Listed here are 10 point defects in crystals that contain sulfur and their maximum shift of a host atom and gap between filled and empty levels, each value calculated by VASP with r2SCAN+D3(BJ).

| crystal | crystal structure | defect | max. shift of a host atom (Å) | gap between filled and empty levels (eV) |
|---|---|---|---|---|
| Mo4Se7S | Pm | S-on-Se antisite (site 4 of 7), cell of 24 atoms | 0.0 | 0.9 |
| PtS2 | CdI2 type | H interstitial, cell of 28 atoms | 0.5 | 0.0 |
| Al4Se3S | Cm | Al-on-S antisite, cell of 32 atoms | 0.5 | 0.3 |
| HfSeS | P3m1 | S interstitial, cell of 46 atoms | 1.1 | 0.7 |
| Mo4Te3S5 | Cm | Te-on-S antisite (site 5 of 5), cell of 24 atoms | 0.2 | 0.8 |
| SnS2 | CdI2 type | Li interstitial, cell of 28 atoms | 0.2 | 0.0 |
| WMoS4 | Pmma | S vacancy (next to 1 Mo and 2 W), cell of 23 atoms | 0.0 | 0.4 |
| BiSI | Pnma | S interstitial, cell of 25 atoms | 0.7 | 1.5 |
| Ga2SeS | R3m | S vacancy, cell of 27 atoms | 0.2 | 0.9 |
| Sb4Se3S3 | Pm | S interstitial, cell of 41 atoms | 0.9 | 1.2 |

Sorting by maximum shift of a host atom gives no clear trend in gap between filled and empty levels.